Table of band gaps for crystals of three elements

I calculated the band gaps of 10 crystals of three elements with LDA, using VASP, and collect the results in the table below. The crystal structures were relaxed beforehand with HSE06. The mean atomic mass follows from the formula and does not depend on the calculations.

```
crystal   structure  mean atomic mass (u)  band gap (eV)
MgSn2S3        Immm                    60            0.0
Mg3BN3       P4/mmm                    18            0.3
Cu2SiS3      Cmc2_1                    42            1.3
Sr5TeSe4       I4/m                    88            1.9
AlCuO2     P6_3/mmc                    31            2.0
Ba2Sn3O8       C2/m                    58            2.2
CdCN2          R-3m                    38            2.2
ZrSnO4         C2/m                    46            3.4
TaGaO4         P2/c                    52            3.5
SiGeO4         P2_1                    27            3.9
```

In this set, the band gap is largest for SiGeO4 and smallest for MgSn2S3, at 3.9 eV and 0.0 eV respectively. Knowing the mean atomic mass of a crystal here gives no clear indication of its band gap. The mean band gap is 3.0 eV among the 5 crystals that contain oxygen and 1.1 eV among those that do not.